The table holds the mean nearest-neighbour distance and surface energy of 13 films that contain silicon. All values are my own calculations with r2SCAN, run in GPAW 26.7.0.

| crystal | crystal structure | film | mean nearest-neighbour distance (Å) | surface energy (J/m²) |
|---|---|---|---|---|
| BaAlSi(11-20) | P-6m2 | 6.4 Å | 2.77 | 0.8 |
| Mg2Si(111) | antifluorite | 11.0 Å | 2.71 | 0.7 |
| NaAlSi(100) | P4/nmm | 6.2 Å | 2.71 | 0.8 |
| HfTa2Si6(001) | C222 | 13.3 Å | 2.58 | 2.5 |
| HfVSi(100) | P4/nmm | 7.2 Å | 2.56 | 2.7 |
| W2MoSi6(001) | C222 | 6.6 Å | 2.52 | 2.2 |
| Pt2SiGe(100) | Pmn2_1 | 3.6 Å | 2.44 | 1.0 |
| CrSi2(0001) | P6_222 | 6.3 Å | 2.40 | 2.0 |
| TiNiSiGe(100) | Pmn2_1 | 3.8 Å | 2.40 | 1.3 |
| BSi2As(110) | I-42d | 3.6 Å | 1.99 | 1.3 |
| Rb2SiF6(110) | Fm-3m | 12.2 Å | 1.97 | 0.2 |
| Si3C(11-20) | P3m1 | 6.7 Å | 1.97 | 0.8 |
| HfSiC2(11-20) | P3m1 | 6.7 Å | 1.90 | 1.6 |

The highest surface energy here belongs to HfVSi(100), at 2.7 J/m². At the other end is Rb2SiF6(110), with 0.2 J/m². As far as I can tell, the surface energy and the mean nearest-neighbour distance vary independently in this table. The 3 crystals that contain hafnium have a mean surface energy of 2.3 J/m², the others one of 1.1 J/m².